Mean nearest-neighbour distance, band gap and density computed for crystals of space group P2_1/m that contain sulfur

This entry recorded the mean nearest-neighbour distance, band gap and density of 12 crystals of space group P2_1/m that contain sulfur. All values were calculated at the rev-vdW-DF2 level with VASP.

```
crystal,mean nearest-neighbour distance (Å),band gap (eV),density (g/cm³)
PtSeS,2.45,0.00,8.7
Pb3SO6,1.88,2.83,7.5
Ge3SO6,1.72,3.00,4.1
Sn3S2,2.70,0.00,5.3
AgCSN,1.60,1.90,3.7
WMoSe3S,2.48,0.83,7.6
P4S5,2.13,2.07,2.3
HfTeS,2.65,0.00,6.9
Sn3SO6,1.84,2.31,5.2
TiS3,2.26,0.26,3.3
MoS2,2.41,0.00,4.9
HfS2,2.56,1.01,6.8
```

- Where a single element was replaced by the one below it in its group, the band gap rose at some steps and fell at others (Ge3SO6 3.00 eV, Sn3SO6 2.31 eV, Pb3SO6 2.83 eV).
- Crystals with a larger band gap tended to have a smaller mean nearest-neighbour distance.
- Not every crystal followed this tendency. Pb3SO6, with a band gap of 2.83 eV, had a larger band gap than AgCSN (1.90 eV), yet its mean nearest-neighbour distance of 1.88 Å was larger than the 1.60 Å of AgCSN.
- Taken separately, the 3 crystals that contain oxygen averaged 2.71 eV in band gap, while the others averaged 0.67 eV.